Point defects in crystals that contain indium and their computed change in volume per atom, distance to the site's neighbours and maximum gap near the Fermi level

Using VASP 6.6.1 with PBEsol, the change in volume per atom, distance to the site's neighbours and maximum gap near the Fermi level were calculated for 9 point defects in crystals that contain indium, and the table below presents them side by side.

```
crystal     crystal structure                      defect  change in volume (%)  mean distance to neighbours (Å)  max. gap near the Fermi level (eV)
AlIn2As3                I-4m2  Si-doped, cell of 30 atoms                   0.0                             2.50                                 0.3
SrLiIn3P4               P-43m                    16.7% Cd                   0.0                             2.61                                 0.3
AlInAg2Se4                I-4  Ga-doped, cell of 32 atoms                   0.1                             2.43                                 0.3
Sc5InN6                  Cmmm   S-doped, cell of 24 atoms                   4.3                             2.44                                 0.4
AlIn3N4                  P3m1  Ti-doped, cell of 32 atoms                  −0.9                             1.94                                 0.4
Ga3InN4                  P3m1                     6.25% O                   0.9                             2.06                                 0.4
In2O3                    R-3c                    12.5% Si                  −4.0                             1.86                                 0.9
AlGaIn2O6                  Cm  Zn-doped, cell of 30 atoms                   1.1                             1.91                                 1.7
Sc2AlInO6                  R3  Hf-doped, cell of 40 atoms                   1.7                             2.08                                 3.1
```

SrLiIn3P4 with 16.7% Cd stands out with a distance to the site's neighbours of 2.61 Å, the largest in the table, while the distance to the site's neighbours of In2O3 with 12.5% Si, at 1.86 Å, is the smallest. The table suggests that the maximum gap near the Fermi level runs against the distance to the site's neighbours, so that a larger distance to the site's neighbours generally goes along with a smaller maximum gap near the Fermi level. Hf-doped Sc2AlInO6 and Ti-doped AlIn3N4 run against this tendency. Hf-doped Sc2AlInO6 has the larger distance to the site's neighbours (2.08 Å against 1.94 Å), while its maximum gap near the Fermi level of 3.1 eV is larger than the 0.4 eV of Ti-doped AlIn3N4.